Values of effective hole mass and band gap are given for 7 crystals of three elements. They were obtained from PBE calculations run in SIESTA. Crystal structures were relaxed beforehand with rev-vdW-DF2. Mean atomic mass: computed from the formula, independent of the calculations.

```
crystal	structure	hole mass (mₑ)	band gap (eV)	mean atomic mass (u)
MgPbI4	R-3m	0.95	1.48	123
Ge2SeS	P2_1/m	0.47	0.92	64
PtSnS4	P2/m	0.54	0.80	74
HfPtS4	P2/m	0.61	0.68	84
ZrPtS4	P2/m	0.59	0.60	69
TiPtS4	P2/m	0.52	0.40	62
WMoO4	P-3m1	0.54	0.39	57
```

Crystals with a larger effective hole mass tend to have a higher mean atomic mass. Counter to this, WMoO4 combines a larger effective hole mass than Ge2SeS (0.54 mₑ against 0.47 mₑ) with a lower mean atomic mass (57 u against 64 u). The effective hole mass is largest for MgPbI4 and smallest for Ge2SeS, at 0.95 mₑ and 0.47 mₑ respectively.